Films that contain phosphorus: electron affinity, minimum direct gap and ionisation energy

The following table gives calculated values of electron affinity, minimum direct gap and ionisation energy for 13 films that contain phosphorus. All calculations used PBE+D3 and were run in VASP. Structural relaxation was carried out separately, with PBEsol, prior to these calculations.

| crystal | crystal structure | film | electron affinity (eV) | minimum direct gap (eV) | ionisation energy (eV) |
|---|---|---|---|---|---|
| Be5Sn5As4P6(110) | – | 10 Å, As at the surface | 4.599 | 0.5 | 4.88 |
| Al2B2PN3(010) | Cm | 6.7 Å | 3.238 | 1.8 | 4.92 |
| AlGaBP3(010) | Imm2 | 7.2 Å | 4.806 | 0.9 | 5.00 |
| AlGaPN(11-20) | P3m1 | 8.7 Å | 4.134 | 0.8 | 4.97 |
| AlIn4As3P2(100) | I-4m2 | 8.4 Å | 3.904 | 1.2 | 5.05 |
| GaP(110) | zinc blende | 3.8 Å | 3.727 | 2.1 | 5.55 |
| Al3As2P(11-20) | P3m1 | 4.0 Å | 3.744 | 2.2 | 5.74 |
| Al2B3P5(010) | Cm | 6.8 Å | 4.721 | 0.8 | 5.46 |
| AlBP2(11-20) | R3m | 7.0 Å | 4.574 | 1.0 | 5.37 |
| In2AsP(11-20) | R3m | 8.5 Å | 3.944 | 1.1 | 5.04 |
| BeSnP2(110) | – | 10 Å, P at the surface | 4.763 | 0.8 | 5.22 |
| Be5Sn5Sb4P6(110) | – | 10 Å, Sb at the surface | 4.112 | 0.6 | 4.57 |
| GaPO4(110) | C222_1 | 9.9 Å | 4.136 | 4.0 | 8.10 |

Of all entries, GaPO4(110) has the highest ionisation energy (8.10 eV) and Be5Sn5Sb4P6(110) the lowest (4.57 eV). In general, the higher the ionisation energy, the larger the minimum direct gap, although the trend is not strict. Compare Al2B3P5(010) and Al2B2PN3(010): the ionisation energy is 5.46 eV for Al2B3P5(010) and 4.92 eV for Al2B2PN3(010), so Al2B3P5(010) has the higher ionisation energy. Its minimum direct gap, however, is smaller: 0.8 eV against 1.8 eV. The mean ionisation energy is 5.90 eV over the 4 crystals that contain gallium and 5.14 eV over the rest.